**Crystals of space group Amm2: formation energy and minimum direct gap**

Here we look at 16 crystals of space group Amm2. For each one, PBEsol calculations in GPAW 26.7.0 gave the formation energy and minimum direct gap shown in the table.

```
crystal       formation energy (eV/atom)  minimum direct gap (eV)
Al3GaSb2As2                       -0.231                      0.4
Si15Sn                             0.039                      0.3
Rb2CuAuO4                         -0.859                      1.0
Sr2ScTaO6                         -3.207                      1.5
Si15Ge                             0.008                      0.6
Ag5PS4Cl2                         -0.292                      1.6
Ca8Bi3SbO2                        -1.596                      1.1
ScZr2TlO6                         -2.798                      3.5
CaCdS2O8                          -1.854                      4.1
Zr2AlTlO6                         -2.642                      3.1
ZrGe2SnO6                         -1.798                      1.6
HfSnPb2O6                         -2.015                      2.3
Cs2BaSnBr5Cl                      -1.752                      1.9
LaNbPb2O6                         -2.231                      2.7
NaLi2S3                           -0.882                      1.5
SnPbO3                            -1.458                      2.4
```

Si15Sn has the highest formation energy, 0.039 eV/atom, and Sr2ScTaO6 the lowest, -3.207 eV/atom. Compare the formation energy and minimum direct gap columns: a higher formation energy tends to go with a smaller minimum direct gap. One pair that goes against it is SnPbO3 (formation energy -1.458 eV/atom, minimum direct gap 2.4 eV) and Sr2ScTaO6 (formation energy -3.207 eV/atom, minimum direct gap 1.5 eV). SnPbO3 has the higher formation energy, yet its minimum direct gap is larger.